# Table of ionisation energy and band gap for films that contain oxygen

The table listed the ionisation energy and band gap of 6 films that contain oxygen, calculated with WC in GPAW. Structural relaxation had been carried out earlier with a different method, PBE.

```
crystal        crystal structure    film  ionisation energy (eV)  band gap (eV)
SiO2(10-10)                  R32   9.3 Å                     7.7          4.361
GeO2(010)                   Pbcn  10.8 Å                     7.6          1.121
LiAlO2(001)             P4_12_12   9.4 Å                     6.3          3.771
Ta2O5(010)                  Cmmm   6.6 Å                     5.7          1.843
MgZnO2(11-20)                R3m   9.8 Å                     5.6          1.799
TaNO(010)                 P2_1/c  10.1 Å                     3.3          0.731
```

No crystal in the table exceeded SiO2(10-10) in band gap, which came to 4.361 eV, and none fell below TaNO(010), at 0.731 eV. The table showed a tendency for crystals of larger band gap to have a higher ionisation energy. The tendency did not hold for Ta2O5(010) and GeO2(010). With a larger band gap (1.843 eV against 1.121 eV), Ta2O5(010) nevertheless had the lower ionisation energy of the two (5.7 eV against 7.6 eV).